Maximum atomic spin moment and gap between filled and empty levels of point defects in crystals that contain yttrium

Calculated values only: maximum atomic spin moment and gap between filled and empty levels of 11 point defects in crystals that contain yttrium, obtained with CP2K 2026.2 at the LDA level. Structures used here were first relaxed at the PBE level.

| crystal | crystal structure | defect | max. spin moment of an atom (μB) | gap between filled and empty levels (eV) |
|---|---|---|---|---|
| Y2GaInN4 | P-42m | In vacancy, cell of 31 atoms | 0.597 | 0.017 |
| YScSi2O7 | C2 | Fe-doped, cell of 33 atoms | 3.121 | 0.567 |
| Y3In2N5 | R-3m | Pb-doped, cell of 30 atoms | 0.227 | 0.000 |
| Y2O3 | Ia-3 | Y vacancy (site 2 of 2), cell of 39 atoms | 0.303 | 0.000 |
| Y2SiGeO7 | Cm | N-doped, cell of 33 atoms | 0.861 | 0.841 |
| YAl2InN4 | P3m1 | In vacancy, cell of 31 atoms | 0.736 | 0.076 |
| YAlO3 | R32 | Y vacancy, cell of 39 atoms | 0.443 | 0.015 |
| YAlIn2N4 | P3m1 | In vacancy (site 2 of 2), +1.5% biaxial strain in the (0001) plane, cell of 31 atoms | 0.738 | 0.112 |
| LaYAl2O6 | Imm2 | Cd-doped, cell of 40 atoms | 0.124 | 0.000 |
| YGa9In2N12 | P1 | Ga vacancy (site 4 of 9), cell of 23 atoms | 0.747 | 0.247 |
| YSc2Al2InN6 | P1 | 5.56% C | 0.564 | 0.291 |

A larger maximum atomic spin moment tends to come with a larger gap between filled and empty levels in this set. The In vacancy in YAl2InN4 and YSc2Al2InN6 with 5.56% C go against this: the In vacancy in YAl2InN4 has the larger maximum atomic spin moment (0.736 μB against 0.564 μB), yet its gap between filled and empty levels is smaller, 0.076 eV against 0.291 eV.